# Calculated formation energy, maximum zone-centre phonon frequency without LO shift, lattice parameter a and band gap of crystals of space group P3m1 that contain phosphorus

For 9 crystals of space group P3m1 that contain phosphorus, the formation energy, maximum zone-centre phonon frequency without LO shift, lattice parameter a and band gap were calculated with LDA, using the unnamed code. The values are given in the table below.

```
crystal  formation energy (eV/atom)  max. phonon at Γ, no LO shift (cm⁻¹)  a (Å)  band gap (eV)
ZrPCl                         -1.24                                 362.2   3.61          1.560
Al2GaP3                       -0.54                                 447.5   3.83          1.384
ZrPI                          -1.00                                 325.4   3.78          1.276
Al3AsP2                       -0.56                                 439.4   3.89          1.213
Ga3AsP2                       -0.38                                 373.1   3.86          1.209
Al2InP3                       -0.45                                 443.2   3.93          1.123
GaInP2                        -0.27                                 372.3   3.95          0.628
In3AsP2                       -0.20                                 328.0   4.17          0.162
Al2SbP3                       -0.18                                 456.7   3.85          0.000
```

Crystals with a higher formation energy mostly have a smaller band gap. Al2GaP3 and ZrPI run against this tendency. Although Al2GaP3 has the higher formation energy (-0.54 eV/atom, compared with -1.00 eV/atom for ZrPI), its band gap of 1.384 eV is larger than the 1.276 eV of ZrPI. The largest band gap in the table is found for ZrPCl (1.560 eV), the smallest for Al2SbP3 (0.000 eV).

With LDA, calculated band gaps usually fall below the measured values.